Results for crystals that contain scandium: minimum direct gaps

The minimum direct gaps of 11 crystals that contain scandium were obtained from PBE calculations performed with SIESTA and are collected in the table. Prior to these calculations, the structures were relaxed with LDA. The mean atomic mass is not a result of the calculations but follows directly from the chemical formula.

| crystal | structure | mean atomic mass (u) | minimum direct gap (eV) |
|---|---|---|---|
| Cs2NaScF6 | Fm-3m | 45 | 7.2 |
| LaScO3 | P3m1 | 46 | 3.9 |
| ScNbSiGeO8 | I-4m2 | 31 | 3.5 |
| LaYSc2O6 | P-3m1 | 41 | 3.3 |
| Ba2ScTaO6 | Fm-3m | 60 | 3.1 |
| ScTaO4 | P-4m2 | 48 | 3.0 |
| ScNbO4 | P-4m2 | 34 | 2.2 |
| ScAl2BN4 | P3m1 | 21 | 2.1 |
| Sc2InN3 | C2/m | 41 | 1.1 |
| ScInN2 | P4/mmm | 47 | 1.1 |
| Sc2CdS4 | spinel | 47 | 0.8 |

The minimum direct gap ranges from 0.8 eV for Sc2CdS4 to 7.2 eV for Cs2NaScF6. From the values obtained, no clear connection between the minimum direct gap and the mean atomic mass is found.